The density, effective hole mass and effective electron mass shown below for 10 crystals that contain sulfur were calculated with WC, with every run done in SIESTA.

| crystal | structure | density (g/cm³) | hole mass (mₑ) | electron mass (mₑ) |
|---|---|---|---|---|
| CuAsS2 | P3m1 | 4.645 | 0.33 | 0.14 |
| Na2ZnS2 | P2_1/c | 2.764 | 0.72 | 0.24 |
| Mg3Pb3Se2S4 | Cm | 5.880 | 0.50 | 0.30 |
| Mg2ZnCdSeS3 | Cm | 3.600 | 0.48 | 0.19 |
| NaAg2SbS4 | I-42m | 4.048 | 0.81 | 0.16 |
| Zn3Cd2S5 | R3m | 4.551 | 0.44 | 0.15 |
| Cd8Se3S5 | P3m1 | 5.239 | 0.33 | 0.09 |
| Al3GaS6 | R3 | 3.226 | 0.66 | 0.68 |
| SrS2 | I4/mmm | 3.321 | 0.78 | 0.80 |
| MgZn2CdSeS3 | Cm | 4.152 | 0.41 | 0.16 |

The largest effective electron mass in the table, 0.80 mₑ, is found for SrS2. At the other end, Cd8Se3S5 has the smallest effective electron mass, 0.09 mₑ. On the whole, the larger the effective electron mass, the larger the effective hole mass. The rule does not hold for every pair. Although Mg3Pb3Se2S4 has the larger effective electron mass (0.30 mₑ, compared with 0.16 mₑ for NaAg2SbS4), its effective hole mass of 0.50 mₑ is smaller than the 0.81 mₑ of NaAg2SbS4.